I calculated the volume per atom, maximum zone-centre phonon frequency without LO shift and density of 19 crystals of space group P4/mmm with MACE-MPA-0 in MACE 0.3.16, and the results are in the table below.

```
crystal     volume per atom (Å³)  max. phonon at Γ, no LO shift (cm⁻¹)  density (g/cm³)
ZrAl2PbO6                 10.551                                824.96            7.057
LaLuTi2O6                 11.895                                679.59            7.058
HfSiGe2O6                 11.974                                963.32            6.210
NaNb2AlO6                 13.103                                663.37            4.205
LiInO                     13.589                                362.35            5.611
CaSn2PbO6                 13.665                                751.81            7.056
YAlBi2O6                  13.800                                804.08            7.579
BaSr2Nb3O9                13.807                                560.32            5.896
NbSnPb2O6                 14.027                                586.56            8.548
SrMgO2                    14.403                                453.51            4.148
ZnPt6Si                   14.942                                186.81           17.558
Al4NiCu                   15.764                                361.44            4.041
NbWGe4                    15.983                                253.27            9.822
Ta2RuW                    16.548                                195.10           16.227
Hf2NiIr                   16.954                                151.07           14.885
EuZrSO2                   18.017                                448.19            5.664
Sn2SeS                    26.514                                 92.31            5.456
Sr2NbBiSe6                30.862                                213.91            5.117
CsPbI2Cl                  47.575                                 96.05            4.394
```

Of all the crystals here, ZnPt6Si has the highest density (17.558 g/cm³), while Al4NiCu has the lowest (4.041 g/cm³). In this table, the density and the volume per atom are not related in any clear way. Density follows directly from two numbers, the mean atomic mass and the volume per atom: it is the first divided by the second, times 1.6605 when the mass is in u, the volume in Å³ and the density in g/cm³.